### The surface energy and minimum direct gap of films that contain selenium from calculation

For 17 films that contain selenium, the surface energy and minimum direct gap given below were calculated with r2SCAN in GPAW.

| crystal | crystal structure | film | surface energy (J/m²) | minimum direct gap (eV) |
|---|---|---|---|---|
| Pb3TeSe2(001) | Immm | 19.8 Å | 0.407 | 0.52 |
| CuGeAsSe(11-20) | R3m | 7.9 Å | 0.545 | 0.62 |
| Pb2TeSe(110) | P4mm | 9.5 Å | 0.230 | 0.83 |
| MgPbTeSe(11-20) | R3m | 6.4 Å | 0.498 | 1.00 |
| GeSnTeSe(11-20) | R3m | 8.4 Å | 0.241 | 1.12 |
| GaIn3Te2Se2(100) | C2 | 8.2 Å | 0.099 | 1.21 |
| MgPb2Te2Se(110) | I4mm | 9.4 Å | 0.243 | 1.21 |
| Cd2TeSe(110) | Pmn2_1 | 8.0 Å | 0.538 | 1.31 |
| HgSe(10-10) | P3_121 | 6.2 Å | 0.334 | 1.32 |
| GaCuSe2(110) | I-42d | 7.9 Å | 0.431 | 1.43 |
| PbSe(110) | rock salt | 8.8 Å | 0.297 | 1.46 |
| Cd2SeS(10-10) | P6_3mc | 3.7 Å | 0.320 | 2.04 |
| CdPbTeSe(11-20) | R3m | 6.4 Å | 0.241 | 2.11 |
| MgCd2Te2Se(010) | Cm | 6.7 Å | 0.353 | 2.27 |
| ZnCdSe2(11-20) | R3m | 4.1 Å | 0.293 | 2.52 |
| Na2Se(110) | antifluorite | 19.3 Å | 0.399 | 2.61 |
| Zn4SeS3(11-20) | P3m1 | 3.8 Å | 0.374 | 3.55 |

CuGeAsSe(11-20) has the highest surface energy in the table, at 0.545 J/m², and GaIn3Te2Se2(100) the lowest, at 0.099 J/m². No consistent trend links the surface energy to the minimum direct gap here. With a minimum direct gap of 1.31 eV, Cd2TeSe(110) nearly matches HgSe(10-10) at 1.32 eV, yet the surface energy differs markedly, 0.538 J/m² against 0.334 J/m².